Crystals that contain oxygen: band gaps

Here are 17 crystals that contain oxygen, with their band gaps as calculated with vdW-DF2 using SIESTA 5.4.2. Structural relaxation was done beforehand, with PBEsol. Unlike the other columns, the mean atomic mass needs no calculation, since the formula alone fixes it.

\begin{tabular}{lrr}
\hline
crystal & mean atomic mass (u) & band gap (eV) \\
\hline
VO2 (rutile) & 27.6 & 0.000 \\
La2SeSO2 (Cmc2\_1) & 70.1 & 1.177 \\
SrCaScReO6 (F-43m) & 45.5 & 0.000 \\
TiTa3O8 (P2/m) & 59.9 & 0.000 \\
HfTiO4 (P-42\_1m) & 48.4 & 2.303 \\
LuYO3 (R-3c) & 62.4 & 3.320 \\
Ti2MnNiO6 (R3) & 30.5 & 0.234 \\
YTaO4 (P2/c) & 55.6 & 3.982 \\
MgSnO2 (P3m1) & 43.8 & 0.245 \\
VO2 (P4\_2/mnm) & 27.6 & 0.000 \\
SrCaScGeO6 (F-43m) & 34.1 & 0.000 \\
ScInSi2O7 (C2) & 29.8 & 3.582 \\
VGaO3 (R-3) & 33.7 & 0.000 \\
Hf2SnO6 (P-3m1) & 63.5 & 2.561 \\
KVO2 (C2/m) & 30.5 & 0.000 \\
Sc2O3 (R-3c) & 27.6 & 4.200 \\
K2FeO3 (Cmcm) & 30.3 & 0.542 \\
\hline
\end{tabular}

Split the table in two. The 4 crystals that contain vanadium average 0.000 eV in band gap, the remainder 1.704 eV. No clear pattern links band gap and mean atomic mass among these crystals.

A word of caution: calculations like these do not show that each crystal can be made, and some have never existed outside of paper.